Here we turn to 17 crystals of space group P3m1 that contain selenium. Their band gaps, as listed in the table, come from calculations with LAK performed in VASP 6.6.1. The structures used here are those obtained from a preceding relaxation with PBEsol. Only the mean atomic mass is independent of the calculations. It is obtained from the formula of each crystal.

| crystal | band gap (eV) | mean atomic mass (u) |
|---|---|---|
| ZnPbSe2 | 0.9 | 107.6 |
| ZnBeSe2 | 3.3 | 58.1 |
| InAuSe2 | 0.0 | 117.4 |
| Hg4TeSe2S | 0.0 | 140.0 |
| CdPbTeSe | 1.0 | 131.5 |
| Hg6Te5Se | 0.0 | 160.0 |
| Cd2SeS | 1.6 | 84.0 |
| AlAuSe2 | 0.0 | 95.5 |
| MgZnSe2 | 2.7 | 61.9 |
| HgCdSe2 | 0.4 | 117.7 |
| ZrHfGeSe6 | 0.0 | 90.7 |
| Zn3Be3Se5S | 3.2 | 54.2 |
| Zn3Cd3Se5S | 1.6 | 80.0 |
| ZnHgSe2 | 0.6 | 106.0 |
| MgZn5Te3Se3 | 1.5 | 80.9 |
| ZrHfSiSe6 | 0.0 | 85.7 |
| Mg3Hg5SeS7 | 0.5 | 86.2 |

A larger band gap generally goes along with a lower mean atomic mass in this table. Counter to this trend, the band gap of CdPbTeSe (1.0 eV) is larger than that of ZrHfSiSe6 (0.0 eV), and yet the mean atomic mass of CdPbTeSe (131.5 u) is higher than that of ZrHfSiSe6 (85.7 u).